### Volumes per atom across crystals of space group Cm

The table lists the volumes per atom of 11 crystals of space group Cm, which we calculate with PET-OMAD-S in UPET. The mean atomic mass is fixed by the formula and needs no calculation.

| crystal | mean atomic mass (u) | volume per atom (Å³) |
|---|---|---|
| CdH2O2 | 29 | 9.79 |
| MgZnSi2O6 | 24 | 10.20 |
| GaB3P2N2 | 24 | 10.99 |
| TaW3Si7Ge | 83 | 13.81 |
| W3MoO12 | 52 | 13.95 |
| GaIn2N3 | 57 | 14.05 |
| AlB2SbN2 | 33 | 14.71 |
| LuZr | 133 | 24.43 |
| Cd6Se5S | 92 | 27.56 |
| SiGe3Sn4 | 90 | 28.10 |
| Mg2Hg2Te3Se | 114 | 32.17 |

Crystals with a higher mean atomic mass tend to have a larger volume per atom as well, although the trend is not strict. The tendency does not hold for TaW3Si7Ge and AlB2SbN2. With a mean atomic mass of 83 u, TaW3Si7Ge exceeds AlB2SbN2 (33 u) in this respect, but its volume per atom of 13.81 Å³ is smaller than that of AlB2SbN2, which is 14.71 Å³. Averaged over the 3 crystals that contain oxygen, the volume per atom is 11.31 Å³, compared with 20.73 Å³ for the rest.